A table of density and lattice parameter a for crystals of space group P2/m that contain nickel

The table below collects the density and lattice parameter a for 8 crystals of space group P2/m that contain nickel, computed with CHGNet 0.3.0 in the chgnet package. One column doesn't come from the calculations at all. The mean atomic mass follows directly from each formula.

| crystal | mean atomic mass (u) | density (g/cm³) | a (Å) |
|---|---|---|---|
| Ni3Ag3Au2Sn4 | 114 | 10.333 | 6.2915 |
| Co2NiPdO4 | 43 | 6.883 | 4.9521 |
| NiCuSe2S2 | 57 | 5.487 | 4.7983 |
| MnFe3Ni4 | 57 | 8.428 | 4.3802 |
| FeCoNiPd | 70 | 9.476 | 4.3705 |
| FeNi | 57 | 8.491 | 4.3643 |
| Co5Ni | 59 | 9.047 | 4.3107 |
| Mn2FeNi | 56 | 8.704 | 4.3028 |

Knowing the lattice parameter a of one of these crystals wouldn't let us guess its mean atomic mass with any confidence.